### Computed minimum direct gaps for crystals of space group Immm that contain oxygen

We calculated the minimum direct gaps of 9 crystals of space group Immm that contain oxygen with mBJ, running the calculations in VASP. The table gathers the results. The geometry of each crystal comes from an earlier relaxation with r2SCAN, a separate method. Unlike the other values, the mean atomic mass is simply worked out from the formula of each crystal.

```
crystal,minimum direct gap (eV),mean atomic mass (u)
Hf2SnO6,3.98,63.5
ZrHf2O6,4.87,60.5
Hf2GeO6,2.93,58.4
Hf2TiO6,3.00,55.6
ZrGe2O6,2.66,36.9
Si3SnO8,5.19,27.6
Na2NiO2,2.94,27.3
ZrSi3O8,4.63,25.3
TiSi3O8,3.18,21.7
```

It is worth checking whether minimum direct gap and mean atomic mass are related. In this table they show no clear connection.